# Calculated band gap, density and mean nearest-neighbour distance of crystals that contain oxygen

The following table holds 13 crystals that contain oxygen. For each of them the band gap, density and mean nearest-neighbour distance were calculated with PBEsol, and the program used was VASP.

```
crystal    structure  band gap (eV)  density (g/cm³)  mean nearest-neighbour distance (Å)
LaYSi2O7        C2/c           4.62            4.340                                1.757
Ga2O3           Pbcn           2.41            6.572                                1.943
NaLi4ReO6         C2           2.24            4.936                                1.975
Sr4Ti3O10     I4/mmm           1.82            5.113                                2.100
Ti3SnO8         Immm           1.71            4.987                                1.958
TaNbAl2O8       Immm           1.57            6.107                                1.940
KSrHfBiO6      F-43m           1.54            7.208                                2.223
TaAgO3          Cmcm           1.48            6.635                                1.957
AuSn2BiO6       Pmm2           0.65            8.862                                2.075
TaNb3O8         Pmmm           0.00            6.973                                2.012
TaPb2BiO6       Pmna           0.00            9.944                                2.151
GaAgHg2O4       P2/m           0.00            9.368                                2.036
RbRu2O6        Fd-3m           0.00            5.040                                2.027
```

On the whole, the band gap is smaller where the density is higher, although this is a tendency and not a strict rule. KSrHfBiO6 and RbRu2O6 go against this. Although KSrHfBiO6 has the higher density of the two (7.208 g/cm³ and 5.040 g/cm³), its band gap of 1.54 eV is larger than the 0.00 eV of RbRu2O6.